Here we collect the mean nearest-neighbour distance and density of states near the Fermi level of 18 films that contain carbon. The values come from calculations with r2SCAN, run in the unnamed plane-wave code.

```
crystal	crystal structure	film	mean nearest-neighbour distance (Å)	DOS within 0.2 eV of the Fermi level (states/eV per atom)
Ti2CN(11-20)	R-3m	4.5 Å	2.0813	0.38
NbWCN(11-20)	P3m1	5.8 Å	2.0839	0.59
TiTaAlC(11-20)	P-3m1	6.2 Å	2.2181	0.51
Hf3TiC2N2(110)	P4mm	9.1 Å	2.1497	0.18
Si13Ge2C5(11-20)	–	8 Å, Ge at the surface	1.9995	0.25
ZrV2CN2(11-20)	P3m1	9.1 Å	1.9722	0.50
TaVC2(10-10)	R-3m	3.6 Å	2.0232	0.53
TaNbC(11-20)	P3m1	7.8 Å	2.1177	0.55
TiVC2(110)	P4/mmm	6.3 Å	2.0612	0.30
TiTaNbC3(11-20)	P3m1	4.6 Å	2.1364	0.50
LaC2(110)	–	14 Å, La at the surface	1.7404	0.31
ScC(001)	rock salt	13.9 Å	2.3101	0.76
Si6GeC(11-20)	R3m	7.4 Å	2.1623	0.19
Nb2CN(11-20)	R-3m	7.9 Å	2.1023	0.36
LuNi2B2C(100)	I4/mmm	3.5 Å	1.7943	0.51
Si3Ge2SnC2(11-20)	P3m1	5.4 Å	2.0563	0.31
TiNbC(11-20)	P3m1	6.1 Å	2.0647	0.78
HfMoCN(11-20)	P3m1	7.4 Å	2.1028	0.51
```

TiNbC(11-20) has the highest density of states near the Fermi level in the table, 0.78 states/eV per atom. Hf3TiC2N2(110) has the lowest, 0.18 states/eV per atom. Knowing the mean nearest-neighbour distance of a crystal here says little about its density of states near the Fermi level. Among these crystals, 3 contain germanium. Their mean density of states near the Fermi level is 0.25 states/eV per atom. For the rest it is 0.48 states/eV per atom.